Table of calculated outward shift of the neighbours and maximum shift of a host atom for point defects in crystals that contain silicon

Listed below are 12 point defects in crystals that contain silicon together with their outward shift of the neighbours and maximum shift of a host atom. Each value is the result of a PET-OMat-S calculation performed in UPET.

```
crystal      crystal structure                                             defect  mean outward shift of neighbours (Å)  max. shift of a host atom (Å)
TiNiSi2                   Pmmn                       Ti vacancy, cell of 31 atoms                                  −0.1                           0.20
CoNiSi4                 P4/mmm                Ni-on-Co antisite, cell of 24 atoms                                   0.0                           0.02
Si3C                      P3m1         Si vacancy (next to 1 C), cell of 35 atoms                                   0.1                           0.48
SiTe2                        –                Si vacancy, sheet, cell of 23 atoms                                  −0.3                           1.23
HfSiO4                I4_1/amd                       Hf vacancy, cell of 35 atoms                                   0.1                           0.20
CoNi2Si6                  Immm                Si-on-Ni antisite, cell of 36 atoms                                   0.1                           0.12
ZrTi3Si4                    Pm  Zr-on-Ti antisite (site 2 of 3), cell of 32 atoms                                   0.1                           0.07
Si4Ge3Sn2C3               P3m1         Sn vacancy (4-fold site), cell of 35 atoms                                   0.3                           0.34
W3MoSi8                   P2/m         Si vacancy (site 3 of 4), cell of 23 atoms                                   0.0                           0.11
Co3NiSi8                 Pm-3m                Si-on-Co antisite, cell of 24 atoms                                   0.1                           0.15
TiSi                      Cmmm                Si-on-Ti antisite, cell of 32 atoms                                   0.0                           0.22
BaSi2                CdI2 type                Si-on-Ba antisite, cell of 27 atoms                                   0.0                           0.20
```

The maximum shift of a host atom and the outward shift of the neighbours do not appear to be related in any systematic way here. No crystal in the table exceeds the maximum shift of a host atom of the Si vacancy in SiTe2, which is 1.23 Å, and none falls below that of the Ni-on-Co antisite in CoNiSi4, which is 0.02 Å.